**Net spin moment per atom, density, formation energy and volume per atom for a set of crystals that contain lithium**

Please find below the net spin moment per atom, density, formation energy and volume per atom of 9 crystals that contain lithium, which I calculated with PBE in VASP 6.6.1.

<table>
<tr><th>crystal</th><th>structure</th><th>net moment per atom (μB)</th><th>density (g/cm³)</th><th>formation energy (eV/atom)</th><th>volume per atom (Å³)</th></tr>
<tr><td>Li3CuF6</td><td>P2_1/c</td><td>0.200</td><td>3.3</td><td>-2.331</td><td>10.0</td></tr>
<tr><td>Li2MnZnO4</td><td>P-6m2</td><td>0.375</td><td>3.9</td><td>-1.657</td><td>10.4</td></tr>
<tr><td>LiScMn2O4</td><td>Pmmm</td><td>0.000</td><td>4.5</td><td>-2.017</td><td>10.5</td></tr>
<tr><td>LiFeSnO4</td><td>I-4m2</td><td>0.000</td><td>5.0</td><td>-1.562</td><td>11.6</td></tr>
<tr><td>LiMg6FeO8</td><td>P4/mmm</td><td>0.219</td><td>3.7</td><td>-2.409</td><td>9.4</td></tr>
<tr><td>Li2TiCoAs2</td><td>P-4m2</td><td>0.119</td><td>4.7</td><td>-0.664</td><td>16.1</td></tr>
<tr><td>LiMn</td><td>CsCl type</td><td>0.000</td><td>3.5</td><td>0.455</td><td>14.6</td></tr>
<tr><td>LiNd2AgBi4</td><td>P-4m2</td><td>0.828</td><td>9.2</td><td>-0.623</td><td>28.0</td></tr>
<tr><td>LiTiFeO4</td><td>Imm2</td><td>0.000</td><td>4.0</td><td>-2.200</td><td>10.3</td></tr>
</table>

Crystals with a higher density tend, on the whole, to have a larger volume per atom as well. For LiTiFeO4 and LiMn the tendency is reversed. The density is 4.0 g/cm³ for LiTiFeO4 and 3.5 g/cm³ for LiMn, while the volume per atom is 10.3 Å³ and 14.6 Å³, so that the volume per atom of LiTiFeO4 is smaller despite its higher density.

The relation used throughout is that density equals the mean atomic mass divided by the volume per atom. The factor 1.6605 converts from u per Å³ to g/cm³. The density is highest for LiNd2AgBi4 and lowest for Li3CuF6, at 9.2 g/cm³ and 3.3 g/cm³.